## Calculated band gaps of crystals that contain fluorine

For 13 crystals that contain fluorine, the band gaps given in the table were obtained from RPBE calculations performed with GPAW 26.7.0. Prior to these calculations, all structures were relaxed with PBE. The mean atomic mass requires no calculation, as it is fixed by the chemical formula.

```
crystal            mean atomic mass (u)  band gap (eV)
Cs2RbYF6 (Fm-3m)                  55.42            6.5
Li2ClF (P3m1)                     17.08            5.6
RbAsF6 (R-3)                      34.30            5.1
CsAsF6 (R-3)                      40.23            5.1
Cs2RbBiF6 (Fm-3m)                 67.43            4.9
MgZnF4 (P-42_1m)                  27.61            4.8
PbF2 (Pnma)                       81.73            4.5
CdF2 (fluorite)                   50.14            3.1
CaHgI2F2 (R-3m)                   88.74            2.4
CaMnI2F2 (R-3m)                   64.47            1.8
V3C2F (P-4m2)                     32.64            0.0
K2NiAgF6 (Fm-3m)                  35.87            0.0
AgF (rock salt)                   63.43            0.0
```

A mean band gap of 5.5 eV is found for the 3 crystals that contain rubidium, against 2.7 eV for the remaining crystals. In this set of crystals, knowing the mean atomic mass gives little indication of the band gap.